Films with (100) faces: work function and surface energy

The following table gives work function and surface energy for each of 12 films with (100) faces, as calculated at the PBEsol level in CP2K 2026.2.

| crystal | crystal structure | film | work function (eV) | surface energy (J/m²) |
|---|---|---|---|---|
| TiGa3(100) | I4/mmm | 5.6 Å | 4.34 | 1.67 |
| CdAg3(100) | Pnnm | 10.0 Å | 4.49 | 1.03 |
| WMoN2(100) | Pmm2 | 7.1 Å | 4.63 | 2.32 |
| VNi3(100) | I4/mmm | 5.2 Å | 4.77 | 3.14 |
| TaMo(100) | Cmmm | 9.6 Å | 3.85 | 3.61 |
| Rh2Sn(100) | Pnma | 5.5 Å | 4.21 | 1.19 |
| CuBiTeO(100) | P4/nmm | 4.0 Å | 3.67 | 0.40 |
| TiNiGe2(100) | Pmn2_1 | 5.8 Å | 4.64 | 1.29 |
| Al5Ag(100) | C2/m | 7.1 Å | 4.10 | 0.92 |
| Hf2Si3Ge(100) | C2 | 6.6 Å | 4.34 | 1.97 |
| YScInN3(100) | C2/m | 4.9 Å | 3.14 | 2.68 |
| Ti3Nb(100) | I4/mmm | 7.8 Å | 4.09 | 1.92 |

Of all entries, YScInN3(100) shows the smallest work function, 3.14 eV, and VNi3(100) the largest, 4.77 eV. The work function does not follow the surface energy in any evident way for this set of crystals.